**Calculated minimum optical phonon frequency, elastic constant C13 and bulk modulus of crystals that contain tin**

Calculations with PBEsol in GPAW 26.7.0 provided the minimum optical phonon frequency, elastic constant C13 and bulk modulus of 11 crystals that contain tin, which are listed in the table below.

| crystal | structure | min. optical phonon at Γ (cm⁻¹) | C13 (GPa) | bulk modulus (GPa) |
|---|---|---|---|---|
| TiSnO3 | P4mm | 69 | 61.03 | 76.8 |
| Si5Sn | I-4m2 | 80 | 55.66 | 81.6 |
| Mg2SnS3 | P-3m1 | 75 | 50.88 | 72.1 |
| Sn2PbC3 | P3m1 | 67 | 49.33 | 120.6 |
| Sn2SeO3 | R-3m | 66 | 45.97 | 75.6 |
| Ba2SnS3 | P-3m1 | 22 | 40.47 | 50.6 |
| Si6SnPb | R3m | 46 | 39.37 | 71.5 |
| SnPb2Te2S | P-3m1 | 38 | 38.83 | 50.2 |
| SiGe4Sn | P3m1 | 45 | 31.97 | 65.3 |
| ScSnSe2I | I-4m2 | 26 | 29.04 | 41.3 |
| Rb2SnPbI6 | P4/mmm | −30 | 4.42 | 17.8 |

A crystal with a higher minimum optical phonon frequency usually also has a higher bulk modulus, with some exceptions. The comparison of Mg2SnS3 with Sn2PbC3 departs from the trend: the minimum optical phonon frequency is 75 cm⁻¹ for Mg2SnS3 and 67 cm⁻¹ for Sn2PbC3, but the bulk modulus is 72.1 GPa and 120.6 GPa, so Mg2SnS3 has the lower value. The minimum optical phonon frequency ranges from −30 cm⁻¹ for Rb2SnPbI6 to 80 cm⁻¹ for Si5Sn. Although the minimum optical phonon frequency of Sn2PbC3 (67 cm⁻¹) is close to that of Sn2SeO3 (66 cm⁻¹), their bulk modulus differs clearly: 120.6 GPa against 75.6 GPa. Where the table shows a negative phonon frequency, the mode is imaginary. This implies that the structure is not a stable one as it stands. Calculations such as these cannot establish that every crystal here can be made, and some of the crystals exist only on paper.